Electron affinity, ionisation energy and minimum direct gap across a set of films that contain cadmium

The workflow computed electron affinity, ionisation energy and minimum direct gap for 18 films that contain cadmium. It used LDA as the method and SIESTA as the program. The results are collected in the following table. Before these calculations, the structures had been relaxed with r2SCAN.

| crystal | crystal structure | film | electron affinity (eV) | ionisation energy (eV) | minimum direct gap (eV) |
|---|---|---|---|---|---|
| BaCd2As2(10-11) | P-3m1 | 6.9 Å | 3.580 | 4.3 | 0.709 |
| CdSb(010) | Pbca | 12.4 Å | 4.145 | 4.6 | 0.654 |
| Cd2Pb3Se5(010) | C2/m | 12.0 Å | 3.969 | 4.9 | 1.002 |
| CdHg2Te3(11-20) | P3m1 | 9.2 Å | 4.279 | 5.3 | 1.036 |
| Zn2CdHg3Se3S3(10-10) | P31m | 18.5 Å | 4.777 | 5.6 | 0.782 |
| ZnCdTe2(11-20) | P3m1 | 8.8 Å | 3.770 | 5.6 | 1.831 |
| CaCd2C3N6(010) | C2/m | 10.7 Å | 3.060 | 5.6 | 2.843 |
| MgZnCd3Te5(11-20) | R3m | 4.5 Å | 3.299 | 5.7 | 2.361 |
| MgZn2Cd2Te5(11-20) | R3m | 4.5 Å | 3.209 | 5.7 | 2.462 |
| MgCd4Te4S(010) | Cm | 9.1 Å | 4.039 | 5.7 | 1.678 |
| ZnCd4Te4Se(11-20) | R3m | 4.5 Å | 3.572 | 5.7 | 2.146 |
| Mg2Zn2CdTe5(010) | Imm2 | 4.4 Å | 3.469 | 5.8 | 2.308 |
| ZnCdSeS(010) | Pmc2_1 | 14.1 Å | 4.499 | 5.9 | 1.395 |
| Cd5Se2S3(100) | I-4m2 | 6.3 Å | 4.318 | 5.9 | 1.599 |
| Cd5HgS6(010) | Cm | 12.6 Å | 4.638 | 5.9 | 1.282 |
| MgZn2Cd3O6(10-10) | P31m | 5.1 Å | 4.559 | 5.9 | 1.389 |
| CdHgSeS(11-20) | P3m1 | 8.5 Å | 4.685 | 6.0 | 1.350 |
| ZnCdO2(010) | Cm | 8.5 Å | 5.252 | 6.1 | 0.845 |

As a rule, the minimum direct gap is smaller in crystals whose electron affinity is larger. Compare ZnCdSeS(010) with BaCd2As2(10-11). The electron affinity is 4.499 eV for ZnCdSeS(010) and 3.580 eV for BaCd2As2(10-11), so it is larger for ZnCdSeS(010). The minimum direct gap is 1.395 eV for ZnCdSeS(010) and 0.709 eV for BaCd2As2(10-11), which is larger for ZnCdSeS(010).

The comparison of CdHgSeS(11-20) with CdSb(010) gives another exception. CdHgSeS(11-20) reaches the larger electron affinity of the two, with 4.685 eV for CdHgSeS(11-20) and 4.145 eV for CdSb(010). For minimum direct gap, the value of CdHgSeS(11-20) is larger, with 1.350 eV for CdHgSeS(11-20) and 0.654 eV for CdSb(010). The mean electron affinity is 4.595 eV for the 4 crystals that contain mercury and 3.910 eV for all others.